### Bulk modulus, density and mean nearest-neighbour distance of crystals of two elements

The bulk modulus, density and mean nearest-neighbour distance given here for 14 crystals of two elements are results of revPBE calculations carried out with SIESTA 5.4.2. Unlike the other values, the mean atomic mass is obtained from the formula alone.

```
crystal    structure  mean atomic mass (u)  bulk modulus (GPa)  density (g/cm³)  mean nearest-neighbour distance (Å)
CdAu         WC type                 154.7                  85           12.833                               2.9652
Pd3Pt     Cu3Au type                 128.6                 179           13.763                               2.7995
HgO        rock salt                 108.3                 114           11.819                               2.4779
HgO         wurtzite                 108.3                  82            9.592                               2.2906
HgO      zinc blende                 108.3                  87            9.594                               2.3005
TaC        rock salt                  96.5                 318           14.153                               2.2453
TaC      zinc blende                  96.5                 221           11.266                               2.0981
TaC        NiAs type                  96.5                 296           13.454                               2.2870
GaAs     zinc blende                  72.3                  58            4.813                               2.5307
Li3Au     Cu3Au type                  54.4                  36            5.650                               2.8286
NbC        rock salt                  52.5                 298            7.644                               2.2503
CoSi2       fluorite                  38.4                 168            4.882                               2.3339
TiC        rock salt                  29.9                 241            4.813                               2.1778
CaMg2       P6_3/mmc                  29.6                  29            1.693                               3.2826
```

- Among the crystals listed, the mean nearest-neighbour distance is largest for CaMg2 at 3.2826 Å and smallest for TaC (zinc blende) at 2.0981 Å.
- The bulk modulus mostly decreases as the mean nearest-neighbour distance increases.
- An exception is Pd3Pt: its mean nearest-neighbour distance is larger than that of HgO (wurtzite) (2.7995 Å against 2.2906 Å), yet its bulk modulus is higher (179 GPa against 82 GPa).
- The mean nearest-neighbour distance of HgO (wurtzite) (2.2906 Å) is close to that of TaC (NiAs type) (2.2870 Å), while the bulk modulus differs markedly: 82 GPa against 296 GPa.

revPBE usually gives slightly larger volumes than are measured, which leads to densities that are slightly too low.